For 8 crystals of space group P6/mmm I computed the density and volume per atom using BLYP as implemented in VASP. The values are collected below. The mean atomic mass is not a result of the calculations. It follows directly from the formula. BLYP usually gives volumes slightly larger than measured, and so densities slightly too low.

```
crystal,mean atomic mass (u),density (g/cm³),volume per atom (Å³)
Sc,45,3.0,24.93
Be,9,1.8,8.11
B,11,2.6,6.96
Cr,52,7.0,12.25
Rh,103,11.2,15.31
Ag,108,9.1,19.77
Al,27,2.4,18.50
Re,186,19.5,15.88
```

Where the mean atomic mass is higher, the density tends to be higher too, with some exceptions. Compare Ag with Rh: the first has the higher mean atomic mass (108 u against 103 u) and still the lower density (9.1 g/cm³ against 11.2 g/cm³). Ag is less dense than Rh despite its heavier atoms, because each atom occupies more volume (19.77 Å³ against 15.31 Å³). Re has the highest density in the table, 19.5 g/cm³, and Be the lowest, 1.8 g/cm³.